## Calculated volume per atom, effective electron mass, density and minimum direct gap of crystals of space group F-43m

The table lists the volume per atom, effective electron mass, density and minimum direct gap of 11 crystals of space group F-43m, calculated with PBEsol in VASP.

```
crystal	volume per atom (Å³)	electron mass (mₑ)	density (g/cm³)	minimum direct gap (eV)
ZrSi5N8	9.200	0.5	4.4	3.4
SrCaOsH6	11.108	0.7	5.4	2.5
CsKAgBiBr6	34.696	0.3	4.6	2.2
GeSnO4	24.609	0.3	2.9	2.0
SrLiHfBiO6	13.768	0.4	7.0	1.8
BaLiTiNbO6	12.293	0.5	5.1	1.7
CsRbTeI6	42.954	0.2	4.8	1.5
CsRbPbCl6	30.448	0.4	3.9	1.2
CaTaBiO6	14.376	0.3	6.8	1.1
TiSn5N8	12.805	0.2	7.0	1.1
NaYCo4O8	10.326	1.0	5.5	0.9
```

The largest volume per atom belongs to CsRbTeI6, at 42.954 Å³. The smallest volume per atom belongs to ZrSi5N8, at 9.200 Å³. Crystals with a larger effective electron mass tend to have a smaller volume per atom, though not without exception. The trend does not hold for CsRbPbCl6 and TiSn5N8. Although CsRbPbCl6 has the larger effective electron mass, 0.4 mₑ compared with 0.2 mₑ, its volume per atom of 30.448 Å³ is larger than that of TiSn5N8, 12.805 Å³. Averaged over the 3 crystals that contain caesium, the volume per atom comes to 36.033 Å³, compared with 13.561 Å³ for the rest.